**Calculated mean nearest-neighbour distance and surface energy of films with (10-10) faces**

Calculations with PET-MAD-S 1.6 in UPET 0.3.1 provide the mean nearest-neighbour distance and surface energy of the 6 films with (10-10) faces shown in the table below.

| crystal | crystal structure | film | mean nearest-neighbour distance (Å) | surface energy (J/m²) |
|---|---|---|---|---|
| Al(10-10) | hcp | 7.4 Å | 2.81 | 0.957 |
| AlAs(10-10) | wurtzite | 17.4 Å | 2.43 | 0.753 |
| BP(10-10) | wurtzite | 11.0 Å | 1.92 | 1.699 |
| K2GeF6(10-10) | P-3m1 | 4.9 Å | 2.01 | 0.297 |
| CdTe(10-10) | wurtzite | 4.0 Å | 2.76 | 0.224 |
| TaW2(10-10) | P-3m1 | 11.8 Å | 2.65 | 3.511 |

Of the crystals listed, TaW2(10-10) has the highest surface energy, at 3.511 J/m², and CdTe(10-10) the lowest surface energy, at 0.224 J/m². Comparing the mean nearest-neighbour distance with the surface energy across the table reveals no consistent pattern.